**Computed transverse speed of sound, density and elastic constant C12 for crystals of two elements**

The table below gives calculated values of the transverse speed of sound, density and elastic constant C12 for 9 crystals of two elements. All calculations used PET-OMat-S as implemented in UPET.

```
crystal             transverse speed of sound (km/s)  density (g/cm³)  C12 (GPa)
IrPb (NiAs type)                                1.61            15.29       91.0
AlPt4 (I4/m)                                    1.53            17.48      209.0
GeSb (rock salt)                                1.73             6.52       36.1
CuBr (zinc blende)                              1.56             5.14       40.5
CdO (rock salt)                                 2.34             7.79       96.4
Ga2S3 (R-3c)                                    2.34             4.17       74.9
Cu3Se2 (P4mm)                                   1.64             6.80       47.0
Nb3Bi (Pm-3n)                                   1.91            10.30      108.8
InTe (rock salt)                                1.70             6.46       34.2
```

Across the table, density and elastic constant C12 broadly rise together. Exceptions do occur. GeSb has a higher density than Ga2S3 (6.52 g/cm³ against 4.17 g/cm³), yet its elastic constant C12 is lower (36.1 GPa against 74.9 GPa).